## Computed degree of spin polarisation near the Fermi level and Fermi velocity of crystals that contain nickel

This table gives the degree of spin polarisation near the Fermi level and Fermi velocity of 14 crystals that contain nickel. Every value was computed with LDA using Quantum ESPRESSO 7.5. Relaxation of the structures had been done with PBE ahead of these runs.

| crystal | structure | degree of spin polarisation (%) | mean Fermi velocity (×10⁵ m/s) |
|---|---|---|---|
| MnFeNiPt | P4mm | 3 | 1.3 |
| AlCo2Ni | Pmmm | 71 | 2.0 |
| Mn2CoNi | Pmm2 | 1 | 2.1 |
| Ni3Pt | Pmmm | 72 | 2.2 |
| CoNiCu2 | Pmm2 | 64 | 2.4 |
| Ni2Pd | P-3m1 | 78 | 2.4 |
| Co2NiPd | Pmmm | 77 | 2.6 |
| NiCuPt2 | P-6m2 | 66 | 2.7 |
| Fe2Ni | CdI2 type | 58 | 2.9 |
| FeNiIr2 | P4/mmm | 12 | 3.0 |
| NiPt | P4/mmm | 52 | 3.1 |
| CoNiCu2 | P3m1 | 64 | 3.1 |
| FeNi2 | I4/mmm | 60 | 3.4 |
| ZnFeNi2 | Pmmm | 53 | 3.5 |

Here, degree of spin polarisation near the Fermi level and Fermi velocity show no consistent connection. Averaged over the 5 crystals that contain iron, the degree of spin polarisation near the Fermi level is 37 %. For the rest, it is 61 %. At 78 %, the degree of spin polarisation near the Fermi level of Ni2Pd is the highest listed. Mn2CoNi sits at the other end with 1 %.